# Crystals that contain magnesium: mean nearest-neighbour distance and band gap

What follows is a table of 12 crystals that contain magnesium. For each, the mean nearest-neighbour distance and band gap come from calculations with PBEsol, carried out in GPAW.

```
crystal     structure  mean nearest-neighbour distance (Å)  band gap (eV)
MgCd2            C2/m                                 3.01           0.00
BaMg2Ge2       I4/mmm                                 2.86           0.00
MgZrAs2          R-3m                                 2.72           0.00
MgMnTe2         P-4m2                                 2.72           0.58
BaLi4MgSi2       Pmm2                                 2.71           0.00
Mg2CdWTe6        Imm2                                 2.67           0.00
Mg5HgSe2S4       P3m1                                 2.47           1.27
Mg2CdWSe6        Imm2                                 2.46           0.15
MgCdS2             Cm                                 2.46           2.00
BaMgZrHfO6        I-4                                 2.16           3.84
Y2MgGeO6       P4/mmm                                 1.99           2.68
MgCN2            R-3m                                 1.47           3.67
```

There is a general tendency in the table for a larger mean nearest-neighbour distance to go along with a smaller band gap. Compare MgMnTe2 and Mg2CdWTe6: the mean nearest-neighbour distance is larger for MgMnTe2 (2.72 Å, against 2.67 Å), while the band gap is larger (0.58 eV, against 0.00 eV).

The band gaps that PBEsol produces are typically somewhat smaller than measured values. Calculations of this kind do not show whether all of these crystals can actually be made, and some of them exist only on paper.